Mean nearest-neighbour distance, bulk modulus and shear modulus for a set of crystals that contain silicon

Using MACE 0.3.16 with MACE-MPA-0, we obtained the mean nearest-neighbour distance, bulk modulus and shear modulus of 12 crystals that contain silicon, listed below. The mean atomic mass comes from the formula alone and needs no calculation.

```
crystal       structure  mean atomic mass (u)  mean nearest-neighbour distance (Å)  bulk modulus (GPa)  shear modulus (GPa)
NbWSi3Ge           Amm2                  72.3                                 2.64              217.50                148.1
CaHfSi2            Amm2                  68.7                                 2.63               95.26                 62.1
NbWMoSi6           Fmm2                  60.1                                 2.61              256.69                172.7
Zr3Co2WSi3         Amm2                  73.3                                 2.52              190.86                 86.8
ZrTi2MoSi4           Pm                  49.4                                 2.49              156.14                 87.9
Si5Pb              P3m1                  57.9                                 2.42               69.54                 29.4
NiPdIr2Si3Ge         Pm                  88.3                                 2.40              172.79                 72.8
HfNb2SiC2          P3m1                  69.4                                 2.31              195.69                 84.9
Zr2HfSiO8          Cmmm                  43.1                                 1.94              199.22                 95.1
WSiC2             I-42d                  59.0                                 1.93              193.43                 61.5
Hf2SiN4              Cc                  63.0                                 1.87              149.14                 77.9
Al4SiSnO10         Amm2                  25.9                                 1.84              194.70                 91.7
```

Crystals with a higher shear modulus tend to have a higher bulk modulus as well. Compare ZrTi2MoSi4 and WSiC2: the shear modulus is higher for ZrTi2MoSi4 (87.9 GPa against 61.5 GPa), while the bulk modulus of ZrTi2MoSi4 is lower (156.14 GPa against 193.43 GPa).